### Calculated minimum direct gap, effective electron mass and density for crystals that contain nitrogen

Calculated with PBE in VASP 6.6.1: minimum direct gap, effective electron mass and density of 13 crystals that contain nitrogen.

```
crystal     structure  minimum direct gap (eV)  electron mass (mₑ)  density (g/cm³)
Si2N2O         Cmc2_1                     4.92                0.45              2.7
Al5GaN6          P3m1                     3.31                0.29              3.7
KNO3              R3m                     2.97                2.60              2.0
Si5GeN8          R-3m                     2.39                0.34              4.4
ScAl2Ga2N5       C2/m                     2.29                0.68              5.3
ScGa2N3        P6_3mc                     2.08                0.21              4.9
ZrSi4GeN8         R3m                     1.35                0.33              4.7
Sc2AlIn3N6       Fmmm                     1.04                0.12              6.3
Hf3Ti3N8         Imm2                     0.95                0.40              7.7
TaNbN2             Cm                     0.71                0.48             11.6
YInN2            C2/m                     0.48                0.08              6.9
Y2In3BN6           Cm                     0.47                0.16              5.7
Sc3In3B2N8       P3m1                     0.40                0.19              4.8
```

- Si2N2O has the largest minimum direct gap in the table, 4.92 eV. Sc3In3B2N8 has the smallest, 0.40 eV.
- The table shows a tendency: a higher density goes mostly with a smaller minimum direct gap.
- Sc2AlIn3N6 and Sc3In3B2N8 go against this. Sc2AlIn3N6 has the higher density (6.3 g/cm³ against 4.8 g/cm³), yet its minimum direct gap is larger: 1.04 eV against 0.40 eV.
- Also against the tendency: Hf3Ti3N8 has a higher density than Y2In3BN6 (7.7 g/cm³ and 5.7 g/cm³), while its minimum direct gap is larger (0.95 eV and 0.47 eV).

Compared with measurement, PBE mostly gives slightly larger volumes and thus slightly lower densities.